**Results for crystals that contain aluminium: band gaps**

I have now computed band gaps for 16 crystals that contain aluminium with r2SCAN, running GPAW 26.7.0, and the results are collected in the following table. For the structures I used geometries previously relaxed with PBE. The mean atomic mass in the table is not a calculated result. It follows directly from the formula of each crystal.

| crystal | mean atomic mass (u) | band gap (eV) |
|---|---|---|
| GaAlN2 (P-4m2) | 31 | 3.3 |
| Al5InWO12 (P1) | 33 | 3.3 |
| AlGa2AsP2 (Imm2) | 51 | 1.9 |
| Al3Sb2As (P3m1) | 67 | 0.8 |
| ScAl2Ga2N5 (Cm) | 31 | 2.5 |
| Al2CoIr (Heusler) | 76 | 0.0 |
| ScAl3N4 (P3m1) | 23 | 3.4 |
| Al3InN4 (P-43m) | 31 | 2.9 |
| Al2Ga (Immm) | 41 | 0.0 |
| Al2PtIr (P4/mmm) | 110 | 0.0 |
| AlGaBi2 (P3m1) | 129 | 0.0 |
| Ti3AlC2 (P6_3/mmc) | 32 | 0.0 |
| Sc2AlInN4 (Cmmm) | 36 | 1.4 |
| AlGaIn2O6 (P-6m2) | 42 | 2.2 |
| Al4SbP3 (Pmm2) | 40 | 0.8 |
| ScAlN2 (P4/mmm) | 25 | 1.2 |

On the whole, a lower mean atomic mass is mostly found in the crystals whose band gap is larger. The trend does not hold for AlGa2AsP2 and Ti3AlC2. Although the band gap of AlGa2AsP2 is larger (1.9 eV compared with 0.0 eV), its mean atomic mass of 51 u is higher than the 32 u of Ti3AlC2.

I also found Al5InWO12 and ScAlN2 to go against the trend. The band gap of Al5InWO12 is larger, at 3.3 eV compared with 1.2 eV for ScAlN2, but its mean atomic mass is higher, at 33 u against 25 u. I split the table: the mean band gap is 2.4 eV for the 6 crystals that contain nitrogen and 0.9 eV for the remaining ones.